### Results on distance to the site's neighbours, substitution energy and change in volume per atom for indium-doped crystals

The table below lists the distance to the site's neighbours, substitution energy and change in volume per atom of 16 indium-doped crystals, as calculated with PET-MAD-S 1.6 in UPET 0.3.1.

```
crystal  crystal structure                                                                defect  mean distance to neighbours (Å)  substitution energy (eV)  change in volume (%)
PtRhO4                Cmmm                                            In-doped, cell of 24 atoms                             2.08                    −1.347                   2.6
RhIr3O8               Cmmm                                            In-doped, cell of 24 atoms                             2.09                    −1.010                   2.6
NbSiC2                 R3m                                            In-doped, cell of 28 atoms                             2.23                     1.670                   3.5
AlGaAsN                R3m                                            In-doped, cell of 28 atoms                             2.36                     0.749                   2.5
MgAl3B8             P6/mmm                                            In-doped, cell of 48 atoms                             2.55                     2.875                   1.7
Si3Ge11                 Cm                                            In-doped, cell of 28 atoms                             2.57                     0.395                   1.6
Si15Ge                  Cm                                            In-doped, cell of 48 atoms                             2.57                     0.756                   1.4
ZnGeAs2              I-42d                                            In-doped, cell of 40 atoms                             2.60                    −0.183                   1.0
SiGeSn                P3m1                                            In-doped, cell of 24 atoms                             2.68                     0.644                   1.6
Al3Pt2               P-3m1                                            In-doped, cell of 45 atoms                             2.68                     1.290                   1.2
Cu3Se2             P-42_1m                                            In-doped, cell of 30 atoms                             2.71                    −0.254                   3.2
SnPbSeS                R3m                                            In-doped, cell of 28 atoms                             2.80                    −0.180                  −0.1
Al3Ru2              I4/mmm                                            In-doped, cell of 45 atoms                             2.83                     1.829                   1.2
LiAg2Sn            Heusler                                            In-doped, cell of 32 atoms                             2.85                    −0.082                  −0.3
Au                     hcp                                            In-doped, cell of 36 atoms                             2.95                    −0.512                   0.5
Mg3BiSb               P3m1  In-doped, −0.8% biaxial strain in the (0001) plane, cell of 30 atoms                             3.21                     0.928                   0.9
```

The largest distance to the site's neighbours in the table belongs to In-doped Mg3BiSb (3.21 Å), the smallest to In-doped PtRhO4 (2.08 Å). Where the distance to the site's neighbours is larger, the change in volume per atom is usually smaller. This does not hold for In-doped Cu3Se2 and In-doped Si3Ge11. The distance to the site's neighbours is 2.71 Å for In-doped Cu3Se2 and 2.57 Å for In-doped Si3Ge11, while the change in volume per atom is 3.2 % and 1.6 %, so the change in volume per atom of In-doped Cu3Se2 is larger. In-doped SiGeSn and In-doped Cu3Se2 have nearly the same distance to the site's neighbours (2.68 Å and 2.71 Å) but clearly different values of change in volume per atom (1.6 % and 3.2 %).

Each defect is taken to be neutral, and its energy refers to exchange of atoms with the pure elements.